The mean nearest-neighbour distance and shear modulus of crystals of space group Pm-3m

Using VASP 6.6.1 at the r2SCAN level, the mean nearest-neighbour distance and shear modulus were worked out for 11 crystals of space group Pm-3m, as the table shows.

| crystal | mean nearest-neighbour distance (Å) | shear modulus (GPa) |
|---|---|---|
| Hf3VC4 | 2.2676 | 196 |
| Zr3TaC4 | 2.3211 | 192 |
| Sc3InC | 2.4636 | 89 |
| Sc3InO | 2.4057 | 66 |
| Y3ScP4 | 2.8013 | 65 |
| Ca3SiO | 2.5485 | 56 |
| Ca3SnO | 2.6144 | 51 |
| Ca3SiN | 2.5955 | 42 |
| CaSn3Se4 | 3.0039 | 30 |
| HgPb3Te4 | 3.2189 | 21 |
| Hg3PbTe4 | 3.1079 | 16 |

Broadly, the crystals with the higher shear moduli were those with the smaller mean nearest-neighbour distances. The tendency did not hold for Y3ScP4 and Ca3SiN. Although Y3ScP4 had the higher shear modulus, 65 GPa against 42 GPa, its mean nearest-neighbour distance was larger (2.8013 Å against 2.5955 Å). Among these crystals, HgPb3Te4 had the largest mean nearest-neighbour distance, at 3.2189 Å, and Hf3VC4 the smallest, at 2.2676 Å.